We calculated the volumes per atom of 15 crystals of space group P3_121 using r2SCAN as implemented in VASP, and the results are collected in the following table. The column of mean atomic masses is derived from the formulas and is not a result of the calculations.

| crystal | mean atomic mass (u) | volume per atom (Å³) |
|---|---|---|
| B | 10.8 | 6.36 |
| Be | 9.0 | 7.82 |
| Co | 58.9 | 11.39 |
| Cu | 63.5 | 11.52 |
| SiO2 | 20.0 | 12.60 |
| Pd | 106.4 | 14.90 |
| Ti | 47.9 | 17.31 |
| Ta | 180.9 | 18.60 |
| Mg | 24.3 | 22.36 |
| In | 114.8 | 27.37 |
| Sn | 118.7 | 28.50 |
| HgTe | 164.1 | 32.63 |
| Y | 88.9 | 33.31 |
| Bi | 209.0 | 34.41 |
| Ba | 137.3 | 60.81 |

The volume per atom is largest for Ba (60.81 Å³) and smallest for B (6.36 Å³). In general, a higher mean atomic mass goes along with a larger volume per atom in this set. For Ta and Y the tendency does not hold. With 180.9 u, the mean atomic mass of Ta is higher than the 88.9 u of Y, yet its volume per atom, 18.60 Å³, is smaller than 33.31 Å³.